Selenium-doped crystals, maximum gap near the Fermi level and substitution energy

Computed with PBEsol (GPAW): maximum gap near the Fermi level and substitution energy for 10 selenium-doped crystals.

| crystal | crystal structure | defect | max. gap near the Fermi level (eV) | substitution energy (eV) |
|---|---|---|---|---|
| LiCl | Immm | Se-doped, +1.5% biaxial strain in the (110) plane, cell of 54 atoms | 4.5 | 3.53 |
| KI | Immm | Se-doped, −2.25% biaxial strain in the (110) plane, cell of 32 atoms | 3.2 | 2.70 |
| C | diamond | Se-doped, cell of 54 atoms | 3.2 | 13.74 |
| Al2AsP | R3m | Se-doped, cell of 28 atoms | 1.3 | 0.53 |
| Al5In3P8 | Cm | Se-doped, cell of 32 atoms | 1.2 | 0.50 |
| Al2SbAs | R3m | Se-doped, cell of 28 atoms | 0.8 | -0.42 |
| BiSbTe3 | – | Se-doped, sheet, cell of 20 atoms | 0.8 | -0.22 |
| MgAg6Cl8 | Fm-3m | Se-doped, cell of 30 atoms | 0.6 | 1.16 |
| NaSrAs | P-62m | Se-doped, cell of 27 atoms | 0.6 | -0.35 |
| Cd3HgTe4 | P-43m | Se-doped, cell of 32 atoms | 0.2 | -0.24 |

The substitution energy and the maximum gap near the Fermi level tend to move together: higher substitution energy, larger maximum gap near the Fermi level. One exception is Se-doped MgAg6Cl8. Its substitution energy is higher than that of Se-doped Al5In3P8 (1.16 eV vs 0.50 eV), but its maximum gap near the Fermi level is smaller (0.6 eV vs 1.2 eV). Se-doped Al2SbAs and Se-doped Cd3HgTe4 go against the trend too. The substitution energy is higher for Se-doped Cd3HgTe4 (-0.24 eV against -0.42 eV), but the maximum gap near the Fermi level of Se-doped Cd3HgTe4 is smaller (0.2 eV against 0.8 eV). Se-doped C has the highest substitution energy (13.74 eV), Se-doped Al2SbAs the lowest (-0.42 eV). The defects are neutral, and their energies are for atoms exchanged with the pure elements.